**Crystals that contain potassium: band gap, volume per atom, density and formation energy**

Each row is one of 7 crystals that contain potassium, with its calculated band gap, volume per atom, density and formation energy. The method was PBE+D3(BJ), and the program was Quantum ESPRESSO.

| crystal | structure | band gap (eV) | volume per atom (Å³) | density (g/cm³) | formation energy (eV/atom) |
|---|---|---|---|---|---|
| K2MgF4 | I4/mmm | 6.623 | 15.0 | 2.83 | -3.204 |
| KBiO2 | P4mm | 0.785 | 17.4 | 6.67 | -1.245 |
| K2Be2SbAs | P-6m2 | 0.498 | 24.4 | 3.33 | -0.251 |
| KHg3O2 | Pmma | 0.000 | 26.5 | 7.03 | -0.141 |
| K5PH2 | P4/mmm | 0.621 | 30.2 | 1.57 | -0.172 |
| K4SrSe2F2 | P4/mmm | 1.215 | 36.0 | 2.25 | -1.721 |
| KNaHgTe2 | P-4m2 | 0.000 | 36.5 | 4.71 | -0.406 |

KHg3O2 has the highest formation energy in the table, -0.141 eV/atom. K2MgF4 has the lowest formation energy, -3.204 eV/atom. Band gap and formation energy run in opposite directions, as a rule. A larger band gap mostly comes with a lower formation energy. K5PH2 and KNaHgTe2 go against this. K5PH2 has the larger band gap (0.621 eV against 0.000 eV) but the higher formation energy (-0.172 eV/atom against -0.406 eV/atom). Calculated with PBE+D3(BJ), band gaps tend to come out smaller than in measurements.